Using the unnamed code at the r2SCAN level, we calculated the volume per atom and minimum direct gap of 9 crystals that contain aluminium. The table summarizes the results.

```
crystal      structure  volume per atom (Å³)  minimum direct gap (eV)
NbAlO4             P-1                  12.1                     3.35
Al2GaIn2Sb5        R3m                  31.6                     0.24
Al3In3Sb5As       Pmm2                  31.0                     0.78
Al5SbAsP3          R3m                  22.6                     1.15
SrTiAl2O6        I-42m                   9.9                     1.98
La2AlBiO6        Fm-3m                  13.7                     1.40
AlSb          P4_2/mnm                  31.0                     1.30
LaTiAlPbO6       F-43m                  11.5                     3.06
Y6AlInN8          C2/m                  13.6                     1.26
```

At the extremes of minimum direct gap lie NbAlO4, with 3.35 eV, and Al2GaIn2Sb5, with 0.24 eV. Crystals with a larger volume per atom tend to have a smaller minimum direct gap. NbAlO4 departs from this trend: its volume per atom of 12.1 Å³ exceeds the 9.9 Å³ of SrTiAl2O6, yet its minimum direct gap of 3.35 eV is larger than the 1.98 eV of SrTiAl2O6. The mean minimum direct gap is 2.45 eV among the 4 crystals that contain oxygen and 0.95 eV among the others.

Whether each of these crystals can actually be made is not addressed by such calculations. Some are known only as hypothetical structures.